**Calculation of band gap and net spin moment per atom for crystals of three elements**

The table lists the band gap and net spin moment per atom of 10 crystals of three elements, as calculated with HSEsol in VASP. All calculations were performed on structures previously relaxed with PBEsol. It should be kept in mind that the mean atomic mass is given by the formula alone.

<table>
<tr><th>crystal</th><th>structure</th><th>band gap (eV)</th><th>net moment per atom (μB)</th><th>mean atomic mass (u)</th></tr>
<tr><td>CoHg5O6</td><td>P3m1</td><td>0.000</td><td>0.255</td><td>96.49</td></tr>
<tr><td>CsNiCl3</td><td>P6_3/mmc</td><td>3.880</td><td>0.400</td><td>59.59</td></tr>
<tr><td>NaFeO2</td><td>P4_12_12</td><td>4.457</td><td>0.000</td><td>27.71</td></tr>
<tr><td>SrMn7O12</td><td>Im-3</td><td>0.000</td><td>1.350</td><td>33.21</td></tr>
<tr><td>KNiF3</td><td>cubic perovskite</td><td>6.036</td><td>0.000</td><td>30.96</td></tr>
<tr><td>ZrVSe4</td><td>Pc</td><td>0.000</td><td>0.170</td><td>76.34</td></tr>
<tr><td>Li2VSe2</td><td>P-4m2</td><td>0.000</td><td>0.600</td><td>44.55</td></tr>
<tr><td>NaFeSe2</td><td>P4_12_12</td><td>1.785</td><td>0.000</td><td>59.19</td></tr>
<tr><td>Cr2CuS4</td><td>P2/m</td><td>0.000</td><td>0.722</td><td>42.25</td></tr>
<tr><td>NaMnF3</td><td>cubic perovskite</td><td>3.606</td><td>0.000</td><td>26.98</td></tr>
</table>

The mean net spin moment per atom is 0.000 μB for the 3 crystals that contain sodium and 0.500 μB for all others. Crystals with a larger band gap tend to have a smaller net spin moment per atom. An exception is found in CsNiCl3 and ZrVSe4: the band gap of CsNiCl3 is larger (3.880 eV against 0.000 eV), yet its net spin moment per atom is larger (0.400 μB against 0.170 μB).